# The mean nearest-neighbour distance and ionisation energy of films with (10-11) faces as calculated

The table below lists the mean nearest-neighbour distance and ionisation energy of 10 films with (10-11) faces, as I calculated them with PBE in Quantum ESPRESSO 7.5.

```json
[
  {"crystal": "In2S3(10-11)", "crystal structure": "R-3c", "film": "8.2 Å", "mean nearest-neighbour distance (Å)": 2.571, "ionisation energy (eV)": 6.72},
  {"crystal": "In2O3(10-11)", "crystal structure": "R-3c", "film": "9.2 Å", "mean nearest-neighbour distance (Å)": 2.085, "ionisation energy (eV)": 6.58},
  {"crystal": "SrAl2Si2(10-11)", "crystal structure": "P-3m1", "film": "6.5 Å", "mean nearest-neighbour distance (Å)": 2.585, "ionisation energy (eV)": 4.13},
  {"crystal": "LaI3(10-11)", "crystal structure": "P6_3/m", "film": "8.0 Å", "mean nearest-neighbour distance (Å)": 3.133, "ionisation energy (eV)": 5.61},
  {"crystal": "GeBi2Te2S2(10-11)", "crystal structure": "R-3m", "film": "10.6 Å", "mean nearest-neighbour distance (Å)": 2.713, "ionisation energy (eV)": 4.68},
  {"crystal": "Li2HfN2(10-11)", "crystal structure": "P-3m1", "film": "7.5 Å", "mean nearest-neighbour distance (Å)": 1.941, "ionisation energy (eV)": 3.32},
  {"crystal": "CaAl2Ge2(10-11)", "crystal structure": "P-3m1", "film": "6.5 Å", "mean nearest-neighbour distance (Å)": 2.603, "ionisation energy (eV)": 4.21},
  {"crystal": "MgSiO3(10-11)", "crystal structure": "R-3", "film": "8.0 Å", "mean nearest-neighbour distance (Å)": 1.781, "ionisation energy (eV)": 5.49},
  {"crystal": "Sb(10-11)", "crystal structure": "R-3m", "film": "3.6 Å", "mean nearest-neighbour distance (Å)": 2.987, "ionisation energy (eV)": 4.86},
  {"crystal": "Li6TeO6(10-11)", "crystal structure": "R-3", "film": "15.0 Å", "mean nearest-neighbour distance (Å)": 1.928, "ionisation energy (eV)": 4.93}
]
```

Knowing the mean nearest-neighbour distance of a crystal in this table tells little about its ionisation energy. Of the crystals listed, LaI3(10-11) has the largest mean nearest-neighbour distance (3.133 Å) and MgSiO3(10-11) the smallest mean nearest-neighbour distance (1.781 Å). In mean nearest-neighbour distance, In2S3(10-11) and SrAl2Si2(10-11) are almost equal, at 2.571 Å and 2.585 Å. In ionisation energy they are not, at 6.72 eV and 4.13 eV.